This page collects 8 crystals that contain lead together with their band gaps, which we calculated with PBE+D3(BJ) using ABINIT. These calculations start from structures that had already been relaxed with PBEsol. While the other values are calculated, the mean atomic mass is read off from the composition given by the formula.

```
crystal,structure,band gap (eV),mean atomic mass (u)
Cs2SnPbI4Br2,Pmmm,0.54,125.91
Li8PbO6,R-3,2.58,23.91
Si2PbN4,Cc,0.93,45.63
Si5PbN8,Pm,1.63,32.83
SiPbC2,R3m,0.58,64.83
K2SnPbO3,C2,1.25,64.59
Cs2SnPbBr6,P4/mmm,0.76,107.12
Cs2SnPbI6,P4/m,0.78,135.31
```

The largest band gap in the table belongs to Li8PbO6 (2.58 eV), and the smallest to Cs2SnPbI4Br2 (0.54 eV). Crystals with a higher mean atomic mass mostly have a smaller band gap, although the trend is not strict. One exception to this is Cs2SnPbI6, which has a higher mean atomic mass than SiPbC2 (135.31 u against 64.83 u), yet its band gap of 0.78 eV is larger than the 0.58 eV of SiPbC2. If we separate out the 3 crystals that contain caesium, their mean band gap is 0.69 eV, against 1.39 eV for the remainder of the table.

Band gaps calculated with PBE+D3(BJ) are usually smaller than measured ones.